**Calculated effective electron mass and formation energy: crystals of space group C2/m**

Calculations with PBE+D3(BJ) in VASP 6.6.1 gave effective electron mass and formation energy for 17 crystals of space group C2/m. The table collects the results.

<table>
<tr><th>crystal</th><th>electron mass (mₑ)</th><th>formation energy (eV/atom)</th></tr>
<tr><td>GaAgBr4</td><td>0.4</td><td>-0.78</td></tr>
<tr><td>TaCl4</td><td>2.2</td><td>-1.41</td></tr>
<tr><td>Mg2BrCl3</td><td>0.4</td><td>-1.93</td></tr>
<tr><td>As2Se3</td><td>0.2</td><td>-0.13</td></tr>
<tr><td>AlAuCl4</td><td>0.5</td><td>-0.98</td></tr>
<tr><td>GaAuBr4</td><td>0.5</td><td>-0.63</td></tr>
<tr><td>LuAuCl4</td><td>0.6</td><td>-1.47</td></tr>
<tr><td>Hg6Si2O7</td><td>0.7</td><td>-1.29</td></tr>
<tr><td>CdHgI4</td><td>0.4</td><td>-0.69</td></tr>
<tr><td>Y4TeSeO4</td><td>2.6</td><td>-3.11</td></tr>
<tr><td>GaInSe2</td><td>0.2</td><td>-0.47</td></tr>
<tr><td>B2PN</td><td>0.2</td><td>-0.25</td></tr>
<tr><td>Mg3Bi2S2Cl8</td><td>0.9</td><td>-1.28</td></tr>
<tr><td>ZnCdBr4</td><td>0.3</td><td>-1.03</td></tr>
<tr><td>CaMgCl4</td><td>0.7</td><td>-2.24</td></tr>
<tr><td>GeP</td><td>0.3</td><td>-0.02</td></tr>
<tr><td>Ti2Sn3S10</td><td>0.9</td><td>-0.85</td></tr>
</table>

Crystals with a larger effective electron mass mostly have a lower formation energy. The rule has exceptions. One exception is Ti2Sn3S10. Its effective electron mass of 0.9 mₑ exceeds the 0.4 mₑ of Mg2BrCl3. Its formation energy, -0.85 eV/atom, is nevertheless higher than the -1.93 eV/atom of Mg2BrCl3. The mean formation energy is -1.82 eV/atom for crystals that contain magnesium. There are 3 of them. The remaining crystals average -0.94 eV/atom.